## Calculated density, minimum direct gap and mean nearest-neighbour distance of crystals that contain vanadium

The following values of density, minimum direct gap and mean nearest-neighbour distance were computed for 12 crystals that contain vanadium. All calculations were performed with PBE in GPAW 26.7.0.

| crystal | structure | density (g/cm³) | minimum direct gap (eV) | mean nearest-neighbour distance (Å) |
|---|---|---|---|---|
| Na3VAs2Cl2 | Fmm2 | 2.39 | 0.5 | 2.461 |
| NaLiNbVS6 | R3 | 2.62 | 0.8 | 2.363 |
| KV2SbO8 | R-3 | 3.31 | 2.7 | 1.851 |
| V2Zn2O7 | C2/m | 3.99 | 2.5 | 1.768 |
| Ta2NbVO10 | Amm2 | 4.72 | 1.9 | 1.822 |
| VGaC2 | P3m1 | 4.79 | 1.2 | 1.939 |
| VCoSi | half-Heusler | 5.73 | 1.1 | 2.351 |
| BiVO4 | I4_1/amd | 6.08 | 2.6 | 1.844 |
| Ba3V2CdO9 | P-3m1 | 6.16 | 1.4 | 2.093 |
| NbVAg2O6 | R3 | 6.25 | 1.7 | 1.924 |
| VBi2AsO8 | I-4 | 7.09 | 2.4 | 1.857 |
| Hf2VAlO8 | I-4 | 7.41 | 1.8 | 1.847 |

If the crystals are compared pairwise, the one with the larger minimum direct gap mostly has the smaller mean nearest-neighbour distance. An exception to this is found in KV2SbO8 and Ta2NbVO10. The minimum direct gap of KV2SbO8 is larger (2.7 eV against 1.9 eV), yet its mean nearest-neighbour distance is larger, at 1.851 Å compared with 1.822 Å. At one end of the range lies Na3VAs2Cl2, whose mean nearest-neighbour distance of 2.461 Å is the largest in the table. At the other end lies V2Zn2O7, with 1.768 Å.